### Minimum direct gaps of crystals that contain zinc, calculated values

Using Quantum ESPRESSO at the WC level, I obtained the minimum direct gaps of 9 crystals that contain zinc, as listed below. The geometries come from a prior relaxation with HSE06. The mean atomic mass is not a result of my calculations. It follows directly from the formula.

| crystal | structure | minimum direct gap (eV) | mean atomic mass (u) |
|---|---|---|---|
| ZnAlSbTe | R3m | 1.028 | 85.4 |
| Ba3ZnN2O | P4/mmm | 0.424 | 74.5 |
| Zn2InCuS4 | I-42m | 0.659 | 54.7 |
| ZnCuAgSiS4 | I-4 | 1.010 | 49.1 |
| TiZn2PbO6 | R3 | 1.808 | 48.2 |
| HfTiZn2O6 | R3 | 3.268 | 45.3 |
| TiZn2SnO6 | R3 | 2.941 | 39.3 |
| ZrTiZn2O6 | R3 | 3.286 | 36.6 |
| TiZn2GeO6 | R3 | 2.976 | 34.7 |

- The mean atomic mass and the minimum direct gap tend to move in opposite directions: where the mean atomic mass is higher, the minimum direct gap is mostly smaller.
- Not every pair follows this. For ZnAlSbTe the mean atomic mass is 85.4 u and for Zn2InCuS4 it is 54.7 u, so ZnAlSbTe has the higher mean atomic mass, yet the minimum direct gap of ZnAlSbTe, 1.028 eV, is larger than that of Zn2InCuS4, 0.659 eV.
- I average the minimum direct gap separately: 2.856 eV for the 5 crystals that contain titanium, and 0.780 eV for the rest.